The table lists density of states near the Fermi level, density and formation energy for 18 crystals that contain sulfur. All values were calculated with rev-vdW-DF2 in VASP.

| crystal | DOS within 0.2 eV of the Fermi level (states/eV per atom) | density (g/cm³) | formation energy (eV/atom) |
|---|---|---|---|
| SCl6 (Im-3m) | 0.9 | 2.3 | -0.0868 |
| Al3SbSeS2 (Cm) | 0.4 | 3.8 | -0.3897 |
| MnNiSb2S6 (C2) | 0.5 | 4.5 | -0.3287 |
| TiSnSe3S (Pm) | 0.3 | 5.1 | -0.7475 |
| Ge3Te2Se2S2 (C2/m) | 0.4 | 5.4 | -0.1099 |
| Sn2TeSe2S (Pm) | 0.2 | 5.7 | -0.3006 |
| Nb2TeSeS2 (P3m1) | 0.9 | 5.8 | -0.9220 |
| NbTeS (P-6m2) | 1.2 | 6.2 | -0.7852 |
| TaPtSnS6 (P3m1) | 0.2 | 6.2 | -0.6899 |
| MoPbSe2S2 (Cm) | 0.4 | 6.4 | -0.3349 |
| TaSnSe2S2 (P3m1) | 0.4 | 6.4 | -0.6474 |
| HgSnTeS (Pmn2_1) | 0.1 | 6.5 | -0.1342 |
| FeWSeS3 (P3m1) | 0.5 | 6.5 | -0.4952 |
| PdPtS4 (P2/m) | 0.2 | 6.8 | -0.4063 |
| TaSnTe2S2 (P-6m2) | 0.6 | 7.0 | -0.2842 |
| CuReSe2S2 (P3m1) | 0.9 | 7.2 | -0.0358 |
| TaWSeS3 (P3m1) | 0.4 | 7.8 | -0.9738 |
| Ta2ReSe4S2 (P3m1) | 0.7 | 8.0 | -0.6465 |

Sorting by formation energy gives no clear order in the density. Split the table by whether the crystals contain tantalum. The 5 that do have a mean formation energy of -0.6484 eV/atom. The others have a mean of -0.3905 eV/atom. CuReSe2S2 has the highest formation energy in the table, -0.0358 eV/atom. The lowest formation energy belongs to TaWSeS3, with -0.9738 eV/atom.